Crystals of space group P-4m2 that contain phosphorus: lattice parameter a, Poisson's ratio and elastic constant C44

Listed are 12 crystals of space group P-4m2 that contain phosphorus with their lattice parameter a, Poisson's ratio and elastic constant C44, all computed at the GFN1-xTB level in tblite.

```
crystal     a (Å)  Poisson's ratio  C44 (GPa)
AlIn5P6    4.1900            0.329         35
Al3AsP2    3.9325            0.285         46
AlIn3P4    4.1672            0.334         35
Al4As3P    3.9368            0.309         40
B2PN       2.9288            0.181        220
Al4AsP3    3.9334            0.284         46
B2AsP      3.2883            0.174        155
In3AsP2    4.2445            0.359         24
AlB3P4     3.3854            0.235         87
GaInAsP    4.1122            0.326         32
AlGaIn2P4  4.0751            0.315         39
AlInP2     4.0777            0.316         37
```

A higher Poisson's ratio tends to go with a larger lattice parameter a. The tendency fails for Al3AsP2 compared with Al4AsP3: Poisson's ratio 0.285 against 0.284, yet lattice parameter a 3.9325 Å against 3.9334 Å, so its lattice parameter a is smaller despite its higher Poisson's ratio. In3AsP2 has the largest lattice parameter a in the table (4.2445 Å), B2PN the smallest lattice parameter a (2.9288 Å).